For 9 crystals that contain sodium, we calculated density, Debye temperature and Poisson's ratio with PET-MAD-S 1.6 as implemented in UPET, and the results are collected below. The mean atomic mass column is not a result of the calculations but follows from the formula.

| crystal | density (g/cm³) | elastic Debye temperature (K) | Poisson's ratio | mean atomic mass (u) |
|---|---|---|---|---|
| NaScW2O8 (I-4) | 6.674 | 310 | 0.364 | 46.97 |
| NaAuS2 (I4_1/amd) | 5.996 | 232 | 0.307 | 71.02 |
| NaBiSeS (R3m) | 5.588 | 235 | 0.241 | 85.75 |
| Na2TiWO6 (P4/mmm) | 5.391 | 636 | 0.256 | 37.37 |
| NaCdSi (P4/nmm) | 3.915 | 222 | 0.258 | 54.49 |
| NaGaF4 (Cmcm) | 3.626 | 446 | 0.268 | 28.12 |
| Cs2Na2PBr (P4mm) | 3.328 | 166 | 0.251 | 70.45 |
| NaMgF3 (Pnma) | 3.123 | 572 | 0.255 | 20.86 |
| Na3SI (Pm-3m) | 2.565 | 235 | 0.237 | 45.59 |

There is a clear tendency in the table for a higher mean atomic mass to come with a lower Debye temperature. Look at NaBiSeS and NaCdSi to see that the rule is not strict: NaBiSeS has a higher mean atomic mass (85.75 u against 54.49 u), but a higher Debye temperature (235 K against 222 K).